## Volume per atom and density across crystals of space group P3m1

Below are volume per atom and density of 16 crystals of space group P3m1. None of the values is measured. They were computed in UPET with PET-MAD-S 1.6. Unlike the other columns, the mean atomic mass is taken from the formula.

```
crystal      volume per atom (Å³)  mean atomic mass (u)  density (g/cm³)
KLaZnH6                      11.1                    28            4.150
ZrSiC2                       13.3                    36            4.458
TiNb3Al2C2                   14.3                    51            5.862
SrAlSiH                      19.0                    36            3.139
Zn3CdS4                      20.9                    55            4.329
BaGaGeH                      21.3                    70            5.480
MgCd2AsP                     21.5                    71            5.477
Zn3Se2S                      21.7                    64            4.935
MgZn2Se3                     23.9                    65            4.541
Zn3CdSe4                     24.2                    78            5.358
MgZn2CdSe4                   25.1                    73            4.819
AlGa2Sb2As                   27.1                    81            4.958
Ga2InSb2P                    27.9                    88            5.252
SnPb2Se2S                    28.0                   121            7.157
Zn3CdTe4                     30.1                   102            5.647
Zn3Pb3Te5Se                  35.3                   128            6.020
```

For density, SnPb2Se2S leads with 7.157 g/cm³. SrAlSiH comes last with 3.139 g/cm³. The trend is positive. A higher density usually comes with a higher mean atomic mass. The trend fails for TiNb3Al2C2 and MgZn2CdSe4. By density, TiNb3Al2C2 is ahead: 5.862 g/cm³ against 4.819 g/cm³. By mean atomic mass, the result is lower for TiNb3Al2C2: 51 u against 73 u. MgZn2CdSe4 is less dense than TiNb3Al2C2. This holds despite its heavier atoms. The volume per atom of MgZn2CdSe4 is 25.1 Å³. For TiNb3Al2C2 it is 14.3 Å³. Since density is mean atomic mass divided by volume per atom, this explains the result. Mean density: 4.256 g/cm³ for the 3 crystals that contain hydrogen, 5.293 g/cm³ for all others.

The results do not establish that every crystal can be made. Some exist only on paper.